This table contains calculated lattice parameter a, elastic constant C12, elastic constant C11 and Young's modulus for 8 crystals of space group F-43m. Method: EAM. Program: LAMMPS 22 Jul 2025.

| crystal | a (Å) | C12 (GPa) | C11 (GPa) | Young's modulus (GPa) |
|---|---|---|---|---|
| TaNiWMo | 6.2563 | 176 | 298.89 | 223.3 |
| TaAlWMo | 6.4705 | 172 | 273.61 | 184.3 |
| TiTaNi4 | 6.7263 | 127 | 241.04 | 184.7 |
| TiAlPt4 | 7.3198 | 143 | 211.95 | 105.7 |
| TiPd5 | 7.2701 | 140 | 207.02 | 121.8 |
| TiCoPtMo | 6.2160 | 157 | 187.36 | 112.7 |
| CoNi2Mo | 5.8522 | 151 | 160.94 | 99.5 |
| AlCu2Mo | 6.1067 | 101 | 106.23 | 58.3 |

Crystals with a higher elastic constant C11 tend to have a higher Young's modulus. An exception is TaAlWMo: its elastic constant C11 is higher than that of TiTaNi4 (273.61 GPa against 241.04 GPa), but its Young's modulus is lower (184.3 GPa against 184.7 GPa). AlCu2Mo has the lowest Young's modulus in the table, at 58.3 GPa. The highest Young's modulus, 223.3 GPa, is found for TaNiWMo.